### Crystals that contain nickel: mean nearest-neighbour distance, formation energy and density

The values in the table come from PBEsol calculations in VASP 6.6.1 and give the mean nearest-neighbour distance, formation energy and density of 11 crystals that contain nickel. The formula fixes the mean atomic mass, so this column does not depend on the calculations.

| crystal | structure | mean nearest-neighbour distance (Å) | formation energy (eV/atom) | density (g/cm³) | mean atomic mass (u) |
|---|---|---|---|---|---|
| InNiCuSn | Pmm2 | 2.601 | -0.006 | 8.7 | 88.94 |
| NdNi3C | Pm-3m | 2.147 | -0.085 | 8.9 | 66.47 |
| Ni3Sn | I4/mmm | 2.577 | -0.206 | 9.8 | 73.70 |
| Al8NiCuMo2 | P4/mmm | 2.540 | -0.228 | 4.3 | 44.17 |
| TaVNi6 | P2_1/m | 2.464 | -0.311 | 10.7 | 73.01 |
| NbCoNiIr | Pmmm | 2.602 | -0.381 | 13.1 | 100.69 |
| Hf2Ni2Si3Ge | Pm | 2.435 | -0.447 | 8.8 | 78.91 |
| CoNi5Pd2Si8 | Pm | 2.281 | -0.591 | 6.6 | 49.37 |
| CoNi3Si4 | Pm | 2.257 | -0.611 | 6.2 | 43.42 |
| SrCaNi4As4 | C2/m | 2.497 | -0.706 | 6.6 | 66.22 |
| Al4CoNiPt2 | P4/mmm | 2.576 | -0.790 | 9.8 | 76.96 |

The density ranges from 4.3 g/cm³ for Al8NiCuMo2 to 13.1 g/cm³ for NbCoNiIr. Where the density is higher, the mean atomic mass is mostly higher too. The tendency does not hold for TaVNi6 and InNiCuSn. With 10.7 g/cm³ against 8.7 g/cm³, TaVNi6 has the higher density, yet its mean atomic mass is lower: 73.01 u against 88.94 u. Although the atoms of InNiCuSn are heavier than those of TaVNi6, InNiCuSn has the lower density. The volume per atom explains this: 16.928 Å³ for InNiCuSn against 11.356 Å³ for TaVNi6.